### Computed change in volume per atom, gap between filled and empty levels, distance to the site's neighbours and substitution energy for iron-doped crystals

For 14 iron-doped crystals I have computed the change in volume per atom, gap between filled and empty levels, distance to the site's neighbours and substitution energy with PBEsol, using the unnamed code. The results are collected in the table below.

```
crystal	crystal structure	defect	change in volume (%)	gap between filled and empty levels (eV)	mean distance to neighbours (Å)	substitution energy (eV)
Ta2O5	Cmmm	Fe-doped, cell of 28 atoms	-3.07	0.20	1.86	7.929
SrSnO3	Imma	Fe-doped, cell of 30 atoms	-2.38	0.00	1.95	2.177
Bi2SeO2	I4/mmm	Fe-doped, cell of 25 atoms	-2.07	0.26	1.97	1.531
Co3IrSi4	R3	Fe-doped, cell of 32 atoms	-1.52	0.00	2.53	-0.047
Ge	P6_3/mmc	Fe-doped, cell of 48 atoms	-1.40	0.28	2.27	1.806
Al2Ru	Fddd	Fe-doped, cell of 48 atoms	-0.45	0.06	2.61	1.144
CaV2O5	Pmmn	Fe-doped, cell of 32 atoms	-0.25	0.00	1.77	2.930
Ge3N4	P6_3/m	Fe-doped, cell of 42 atoms	0.17	0.00	1.84	2.297
InGaZnO4	R3m	Fe-doped, cell of 49 atoms	0.19	0.34	1.96	1.985
CoF2	P4_2/mnm	Fe-doped, −1.6% biaxial strain in the (001) plane, cell of 24 atoms	0.41	0.00	2.01	-0.580
AlIn3N4	P-43m	Fe-doped, cell of 32 atoms	0.60	0.00	1.96	3.676
HfO2	P4_2/nmc	Fe-doped, cell of 48 atoms	0.69	0.90	1.80	8.086
Al2SiGeO7	Cm	Fe-doped, cell of 44 atoms	0.74	0.62	1.76	6.514
In2Si2O7	C2/m	Fe-doped, cell of 44 atoms	1.09	0.75	1.80	6.201
```

By and large, substitution energy and distance to the site's neighbours run against each other in this table. Consider Fe-doped Ta2O5 and Fe-doped CaV2O5. The substitution energy is 7.929 eV for Fe-doped Ta2O5 and 2.930 eV for Fe-doped CaV2O5, so Fe-doped Ta2O5 has the higher substitution energy. Its distance to the site's neighbours, however, is larger: 1.86 Å, as against 1.77 Å.

The defects are neutral, and their energies are for atoms exchanged with the pure elements.